# The band gap and mean nearest-neighbour distance of crystals that contain zinc

The following table gathers 9 crystals that contain zinc. For each of them, the band gap and mean nearest-neighbour distance were obtained by calculation with AM05 in SIESTA 5.4.2.

| crystal | structure | band gap (eV) | mean nearest-neighbour distance (Å) |
|---|---|---|---|
| ZnPbSe2 | R-3m | 0.00 | 2.7914 |
| Zn3Cd | I4/mmm | 0.00 | 2.7894 |
| ZnAg | CsCl type | 0.00 | 2.6918 |
| Mg3ZnS4 | P4/mmm | 1.10 | 2.5580 |
| Zn2SeS | Ima2 | 1.74 | 2.3524 |
| Zn3GaN | Pm-3m | 0.00 | 2.2280 |
| MgZnO2 | R-3m | 2.60 | 2.1190 |
| SrZnF4 | Cmc2_1 | 4.79 | 2.0882 |
| MgZn2O3 | C222_1 | 1.63 | 1.9797 |

As a broad tendency, the crystals with the larger mean nearest-neighbour distance are those with the smaller band gap, but the tendency admits exceptions. Compare Mg3ZnS4 with Zn3GaN. The mean nearest-neighbour distance is 2.5580 Å for Mg3ZnS4 and 2.2280 Å for Zn3GaN, so that of Mg3ZnS4 is larger. Even so, the band gap of Mg3ZnS4, 1.10 eV, is larger than that of Zn3GaN, 0.00 eV. MgZnO2 and MgZn2O3 also do not follow the tendency. With 2.1190 Å, the mean nearest-neighbour distance of MgZnO2 is larger than the 1.9797 Å of MgZn2O3, while the band gap of MgZnO2, 2.60 eV, is larger than that of MgZn2O3, 1.63 eV. The mean nearest-neighbour distance of MgZnO2 (2.1190 Å) is close to that of SrZnF4 (2.0882 Å). Their band gap, however, differs clearly, 2.60 eV against 4.79 eV.